### Computed values for films with (001) faces: mean nearest-neighbour distance and minimum direct gap

Calculations with PBE in GPAW 26.7.0 gave the mean nearest-neighbour distance and minimum direct gap of 14 films with (001) faces. The table below shows the results.

| crystal | crystal structure | film | mean nearest-neighbour distance (Å) | minimum direct gap (eV) |
|---|---|---|---|---|
| KI(001) | – | 8 Å, K at the surface | 3.463 | 3.75 |
| AgBr(001) | rock salt | 14.6 Å | 2.888 | 2.14 |
| Bi2Se3(001) | Pnma | 22.9 Å | 2.770 | 1.00 |
| CsAlBr4(001) | Pnma | 5.1 Å | 2.581 | 4.46 |
| MgS(001) | rock salt | 13.1 Å | 2.572 | 3.10 |
| GaAs(001) | Pa-3 | 3.5 Å | 2.446 | 1.90 |
| TiS2(001) | Fd-3m | 9.6 Å | 2.342 | 0.20 |
| KNa2AuO2(001) | Pnnm | 5.9 Å | 2.233 | 0.96 |
| AlN(001) | rock salt | 4.0 Å | 2.041 | 2.96 |
| ZrTiO4(001) | P2_1 | 10.3 Å | 1.971 | 2.68 |
| TiO2(001) | I4_1/amd | 9.7 Å | 1.948 | 1.81 |
| GeO2(001) | – | 9 Å, O at the surface | 1.751 | 1.93 |
| MgC2(001) | I4/mmm | 5.6 Å | 1.577 | 3.37 |
| ZnP2O6(001) | C2/c | 4.7 Å | 1.576 | 2.73 |

No clear link between the mean nearest-neighbour distance and the minimum direct gap appears in these data. The minimum direct gap of CsAlBr4(001) is 4.46 eV. This is the largest value in the table. The minimum direct gap of TiS2(001) is the smallest, at 0.20 eV.